This table covers 16 crystals of four elements. It shows bulk modulus, elastic constant C11 and shear modulus. Each value is an LDA result from Quantum ESPRESSO.

\begin{tabular}{lrrr}
\hline
crystal & bulk modulus (GPa) & C11 (GPa) & shear modulus (GPa) \\
\hline
CrWMo2N4 (P-3m1) & 400.8 & 682.42 & 241 \\
Sc2Al3GaN6 (P3m1) & 247.8 & 508.54 & 167 \\
YSc2AlN4 (R3m) & 218.8 & 408.99 & 142 \\
Ba2TiNbO6 (Fm-3m) & 195.8 & 360.35 & 114 \\
AlB3As2P2 (R3m) & 128.3 & 266.05 & 96 \\
BaScO2F (P4/mmm) & 141.7 & 279.32 & 85 \\
ZrMnIrGe (F-43m) & 230.8 & 357.31 & 78 \\
AlB2SbP2 (P3m1) & 112.0 & 217.97 & 78 \\
ScGaCu2O4 (P-3m1) & 163.5 & 230.11 & 54 \\
ScInCu2O4 (P-3m1) & 155.8 & 213.16 & 44 \\
AlGa2SbP2 (P3m1) & 74.8 & 135.38 & 41 \\
Be3CdSe3S (R3m) & 77.4 & 131.43 & 38 \\
ZnAlGaSe4 (I-4) & 47.5 & 68.32 & 28 \\
Cu2HgSiSe4 (I-42m) & 77.3 & 101.57 & 27 \\
Li5InTeN2 (P4/mmm) & 50.7 & 76.87 & 26 \\
MgCd2Te2Se (P3m1) & 46.0 & 71.82 & 15 \\
\hline
\end{tabular}

At the top of the range is CrWMo2N4, with the highest bulk modulus: 400.8 GPa. At the bottom is MgCd2Te2Se, with 46.0 GPa. Elastic constant C11 and bulk modulus tend to move together. Where the elastic constant C11 is higher, the bulk modulus is mostly higher.

One exception is AlB3As2P2 compared with ScInCu2O4. The elastic constant C11 of AlB3As2P2 is higher (266.05 GPa against 213.16 GPa). Its bulk modulus, 128.3 GPa, is still lower than the 155.8 GPa of ScInCu2O4. A mean bulk modulus of 62.0 GPa holds for the 4 crystals that contain selenium. The remaining crystals average 176.7 GPa.

Calculations of this kind do not show whether all of these crystals can be made. Some exist only on paper.